### Survey of defect formation energy and density of states near the Fermi level across niobium vacancies in crystals that contain nitrogen

Calculations with PBEsol in GPAW give the defect formation energy and density of states near the Fermi level of 10 niobium vacancies in crystals that contain nitrogen. The table collects the results.

```json
[
  {"crystal": "Hf4Nb2C3N3", "crystal structure": "Pm", "defect": "Nb vacancy (next to 4 C and 2 N), cell of 23 atoms", "defect formation energy (eV)": 4.6, "DOS within 0.4 eV of the Fermi level (states/eV per atom)": 0.2},
  {"crystal": "Ta2NbN3", "crystal structure": "P-6", "defect": "Nb vacancy, cell of 35 atoms", "defect formation energy (eV)": 4.5, "DOS within 0.4 eV of the Fermi level (states/eV per atom)": 0.2},
  {"crystal": "TaNbN2", "crystal structure": "P-6m2", "defect": "Nb vacancy, cell of 35 atoms", "defect formation energy (eV)": 3.9, "DOS within 0.4 eV of the Fermi level (states/eV per atom)": 0.2},
  {"crystal": "Ta2Nb3N5", "crystal structure": "P-6m2", "defect": "Nb vacancy (site 2 of 2), cell of 39 atoms", "defect formation energy (eV)": 4.1, "DOS within 0.4 eV of the Fermi level (states/eV per atom)": 0.2},
  {"crystal": "TaNb3N4", "crystal structure": "Cm", "defect": "Nb vacancy (site 2 of 3), cell of 23 atoms", "defect formation energy (eV)": 3.6, "DOS within 0.4 eV of the Fermi level (states/eV per atom)": 0.2},
  {"crystal": "Ta2Nb3CN4", "crystal structure": "Cm", "defect": "Nb vacancy (next to 3 C and 3 N), cell of 29 atoms", "defect formation energy (eV)": 4.5, "DOS within 0.4 eV of the Fermi level (states/eV per atom)": 0.3},
  {"crystal": "TaNb5C2N4", "crystal structure": "Cm", "defect": "Nb vacancy (site 5 of 5), cell of 23 atoms", "defect formation energy (eV)": 3.8, "DOS within 0.4 eV of the Fermi level (states/eV per atom)": 0.3},
  {"crystal": "Nb2CN", "crystal structure": "P-3m1", "defect": "Nb vacancy, cell of 35 atoms", "defect formation energy (eV)": 4.2, "DOS within 0.4 eV of the Fermi level (states/eV per atom)": 0.4},
  {"crystal": "NbVCN", "crystal structure": "P3m1", "defect": "Nb vacancy, −1.5% biaxial strain in the (0001) plane, cell of 35 atoms", "defect formation energy (eV)": 3.5, "DOS within 0.4 eV of the Fermi level (states/eV per atom)": 0.4},
  {"crystal": "TaNbCN", "crystal structure": "P3m1", "defect": "Nb vacancy, cell of 35 atoms", "defect formation energy (eV)": 4.7, "DOS within 0.4 eV of the Fermi level (states/eV per atom)": 0.5}
]
```

No clear connection between the defect formation energy and the density of states near the Fermi level can be seen here. The defect formation energy spans a range from 3.5 eV for the Nb vacancy in NbVCN to 4.7 eV for the Nb vacancy in TaNbCN.

Here the defects carry no charge. Their energies are referenced to the pure elements, with which atoms are exchanged.